The table lists the maximum shift of a host atom and defect formation energy of 14 point defects in crystals that contain tin, as calculated with PBE in the unnamed code.

```json
[
  {"crystal": "Zr2Sn2SeS7", "crystal structure": "Cm", "defect": "Se interstitial, cell of 25 atoms", "max. shift of a host atom (Å)": 1.680, "defect formation energy (eV)": 0.59},
  {"crystal": "TiSn3SeS7", "crystal structure": "–", "defect": "Sn vacancy (next to 5 S and 1 Se), sheet, cell of 35 atoms", "max. shift of a host atom (Å)": 1.206, "defect formation energy (eV)": 2.82},
  {"crystal": "SiSnC2", "crystal structure": "P6_3mc", "defect": "Si interstitial, cell of 33 atoms", "max. shift of a host atom (Å)": 1.175, "defect formation energy (eV)": 6.22},
  {"crystal": "SiGe4Sn3", "crystal structure": "Cm", "defect": "Sn vacancy (site 2 of 3), cell of 31 atoms", "max. shift of a host atom (Å)": 0.631, "defect formation energy (eV)": 1.71},
  {"crystal": "Si3Sn", "crystal structure": "P-4m2", "defect": "Sn vacancy, +1.6% biaxial strain in the (001) plane, cell of 31 atoms", "max. shift of a host atom (Å)": 0.586, "defect formation energy (eV)": 3.47},
  {"crystal": "Ge7Sn", "crystal structure": "P-43m", "defect": "O interstitial, cell of 33 atoms", "max. shift of a host atom (Å)": 0.468, "defect formation energy (eV)": -1.43},
  {"crystal": "SnPb6Se7", "crystal structure": "I4/mmm", "defect": "Se vacancy (site 2 of 4), cell of 27 atoms", "max. shift of a host atom (Å)": 0.455, "defect formation energy (eV)": 1.92},
  {"crystal": "Mo6SnS8", "crystal structure": "R-3", "defect": "H interstitial, cell of 31 atoms", "max. shift of a host atom (Å)": 0.348, "defect formation energy (eV)": 0.50},
  {"crystal": "TaSnS2", "crystal structure": "P6_3/mmc", "defect": "O interstitial, cell of 33 atoms", "max. shift of a host atom (Å)": 0.340, "defect formation energy (eV)": -1.68},
  {"crystal": "MgRuSn4", "crystal structure": "I4/mcm", "defect": "Mg interstitial, cell of 25 atoms", "max. shift of a host atom (Å)": 0.239, "defect formation energy (eV)": 2.31},
  {"crystal": "Ni3Cu2AgSn2", "crystal structure": "Cmmm", "defect": "Sn-on-Cu antisite (next to 8 Ni and 4 Sn), cell of 32 atoms", "max. shift of a host atom (Å)": 0.219, "defect formation energy (eV)": 1.00},
  {"crystal": "Si2Ge3Sn3", "crystal structure": "P3m1", "defect": "Sn-on-Si antisite (next to 1 Ge and 3 Sn), cell of 32 atoms", "max. shift of a host atom (Å)": 0.155, "defect formation energy (eV)": 0.20},
  {"crystal": "Zn2GeSnO6", "crystal structure": "R3", "defect": "Ge-on-Zn antisite (site 1 of 2), cell of 40 atoms", "max. shift of a host atom (Å)": 0.152, "defect formation energy (eV)": 1.91},
  {"crystal": "TiPtSn", "crystal structure": "half-Heusler", "defect": "Sn vacancy, cell of 23 atoms", "max. shift of a host atom (Å)": 0.023, "defect formation energy (eV)": 4.01}
]
```

A maximum shift of a host atom of 1.680 Å is calculated for the Se interstitial in Zr2Sn2SeS7, the largest value in the table. The smallest, 0.023 Å, belongs to the Sn vacancy in TiPtSn. No systematic connection between the defect formation energy and the maximum shift of a host atom can be made out from the values listed.

The energies listed are for neutral defects. Atoms are taken as exchanged with the pure elements.